For 9 crystals of space group Pmm2 that contain phosphorus, the band gaps were calculated with G0W0@PBE using VASP, and the results are collected in the following table. The atomic positions and cell shapes were optimized in advance with another method, PBE. The column for mean atomic mass comes from the chemical formula alone and not from the calculations.

```
crystal      mean atomic mass (u)  band gap (eV)
Al3InSb2AsP                 68.15            1.0
AlGa3As2P2                  55.99            1.8
B4SbAs2P                    43.23            1.2
Al2GaInAsP3                 50.79            2.0
Al2Ga2AsP3                  45.16            2.0
Al4SbAs2P                   51.31            1.4
AlGaIn2AsP3                 61.77            1.4
Ga4SbAsP2                   67.19            0.9
AlInSbP                     73.63            0.7
```

If the table is divided into the 5 crystals that contain antimony and the others, the mean band gap of the two groups is 1.0 eV and 1.8 eV respectively. Crystals with a larger band gap tend to have a lower mean atomic mass, although the relation is not strict. The comparison of AlGa3As2P2 with B4SbAs2P runs against this pattern. Although AlGa3As2P2 has a larger band gap (1.8 eV versus 1.2 eV), its mean atomic mass of 55.99 u is higher than that of B4SbAs2P (43.23 u).